Below are the densities of states near the Fermi level of 7 crystals that contain niobium, obtained from vdW-DF-cx calculations in SIESTA 5.4.2. All structures were first relaxed with PBE+D3(BJ) and then used for these calculations. The mean atomic mass is not a calculated result but follows directly from the chemical formula.

| crystal | structure | DOS within 0.2 eV of the Fermi level (states/eV per atom) | mean atomic mass (u) |
|---|---|---|---|
| Nb2Se3S | P3m1 | 0.9 | 75.8 |
| NbTe2 | CdI2 type | 0.7 | 116.0 |
| TaNb2Se6 | C2/m | 0.4 | 93.4 |
| NbSeS | R3m | 0.9 | 68.0 |
| NbWS4 | Cm | 0.5 | 67.5 |
| NbVSe4 | P-6m2 | 0.6 | 76.6 |
| NbWSe4 | P-6m2 | 0.5 | 98.8 |

Although the mean atomic mass is almost equal for the two crystals (68.0 u for NbSeS, 67.5 u for NbWS4), they differ clearly in density of states near the Fermi level (0.9 states/eV per atom against 0.5 states/eV per atom). The mean atomic mass and the density of states near the Fermi level show no clear relation in this table. The 3 crystals that contain sulfur have a mean density of states near the Fermi level of 0.8 states/eV per atom, the others one of 0.6 states/eV per atom.